The table below lists the band gap and mean nearest-neighbour distance of 7 crystals that contain yttrium, calculated with PBEsol in SIESTA.

```
crystal          band gap (eV)  mean nearest-neighbour distance (Å)
YSc2In2N5 (R3m)            1.2                                2.294
LaYAl2O6 (Imm2)            4.1                                1.984
YGa3Ni (Cmmm)              0.0                                2.518
YNb5VSn6 (Cmm2)            0.0                                2.882
LiYSi (P-62m)              0.0                                2.768
Y3Ga2N5 (C2/m)             1.2                                2.122
YScInN3 (Imm2)             1.1                                2.291
```

In terms of mean nearest-neighbour distance, the extremes are YNb5VSn6 (2.882 Å) and LaYAl2O6 (1.984 Å). Sorting the table by band gap shows the mean nearest-neighbour distance generally decreasing, with some exceptions. YSc2In2N5 and YScInN3 go against this tendency. YSc2In2N5 has the larger band gap (1.2 eV against 1.1 eV), yet its mean nearest-neighbour distance is larger (2.294 Å against 2.291 Å).